For 10 crystals that contain mercury, the table gives effective hole mass and Debye temperature. The values come from PBEsol calculations run in VASP.

```
crystal     structure  hole mass (mₑ)  elastic Debye temperature (K)
ZnCd2HgS4        Amm2            0.22                         221.81
Zn3CdHgSe5       Imm2            0.12                         216.27
Be2HgS3          P3m1            0.53                         354.28
Mg3HgSeS3        P3m1            0.41                         236.54
Ga2HgSe4          I-4            0.21                         204.79
Rb2HgO2        I4/mmm            2.12                         172.15
KHgSe            C2/m            1.06                         134.37
MgCd2HgTe4        I-4            0.16                         155.61
Be5HgTe6           Cm            0.28                         273.87
Mg2HgSe2S       I-4m2            0.34                         204.06
```

The largest effective hole mass in the table belongs to Rb2HgO2, at 2.12 mₑ, and the smallest to Zn3CdHgSe5, at 0.12 mₑ. No clear trend links effective hole mass to Debye temperature in this set. The mean effective hole mass is 0.17 mₑ among the 3 crystals that contain cadmium and 0.71 mₑ among the others. Not every crystal listed is known to be makeable. Calculations of this kind cannot decide that, and some exist only on paper.